For 14 crystals of four elements we calculated the minimum optical phonon frequency, bulk modulus, density and formation energy with MACE-MPA-0, using MACE. The results are collected in the table below.

\begin{tabular}{lrrrrr}
\hline
crystal & structure & min. optical phonon at Γ (cm⁻¹) & bulk modulus (GPa) & density (g/cm³) & formation energy (eV/atom) \\
\hline
SrCd2SbP & P3m1 & 60 & 41.8 & 5.5 & -0.526 \\
Cd2Sn4Se3S3 & P2/m & -47 & 54.5 & 5.7 & -0.437 \\
ZnCu2PbTe4 & Aem2 & 25 & 35.2 & 6.1 & -0.187 \\
HfTa8AlC6 & P-6m2 & 28 & 268.9 & 13.7 & -0.580 \\
AlGa2BAs4 & Cm & 71 & 72.7 & 4.7 & -0.161 \\
Hf2InCuO6 & R3 & 82 & 140.3 & 8.2 & -2.605 \\
Zr2VRu3Si3 & Amm2 & 112 & 206.4 & 7.5 & -0.808 \\
ZnCr6GeC2 & P4/mmm & 65 & 180.2 & 6.9 & 0.030 \\
ZrHfTa2O8 & Pm & 68 & 184.8 & 9.5 & -3.144 \\
MgAgAsS3 & Cc & 43 & 34.8 & 3.6 & -0.529 \\
Ti2NbMoN4 & P4/mmm & -72 & 260.6 & 7.0 & -1.171 \\
Li2CdSiS4 & I-4 & 86 & 39.1 & 2.8 & -0.975 \\
TiTaSiC & P4/mmm & -159 & 173.9 & 8.2 & -0.090 \\
ZrNbGe2O6 & Amm2 & 73 & 80.4 & 4.9 & -2.236 \\
\hline
\end{tabular}

In most rows, a higher density is paired with a higher bulk modulus. Treat this as a tendency, not a rule. ZnCu2PbTe4 and AlGa2BAs4 go against this tendency. The density of ZnCu2PbTe4 (6.1 g/cm³) is higher than that of AlGa2BAs4 (4.7 g/cm³), yet its bulk modulus (35.2 GPa) is lower than the bulk modulus of AlGa2BAs4 (72.7 GPa). Hf2InCuO6 and Ti2NbMoN4 form a further exception. Hf2InCuO6 has 8.2 g/cm³ for its density and Ti2NbMoN4 has 7.0 g/cm³, so the density of Hf2InCuO6 is higher. Even so, Hf2InCuO6 has a bulk modulus of 140.3 GPa, which is lower than the 260.6 GPa of Ti2NbMoN4. Of the crystals listed, HfTa8AlC6 has the highest bulk modulus (268.9 GPa) and MgAgAsS3 has the lowest bulk modulus (34.8 GPa). For the 3 crystals that contain sulfur, the mean bulk modulus comes to 42.8 GPa. For all others it comes to 149.6 GPa. When reading the table, treat a negative phonon frequency as an imaginary frequency. This means the structure, as computed, is not stable in this form.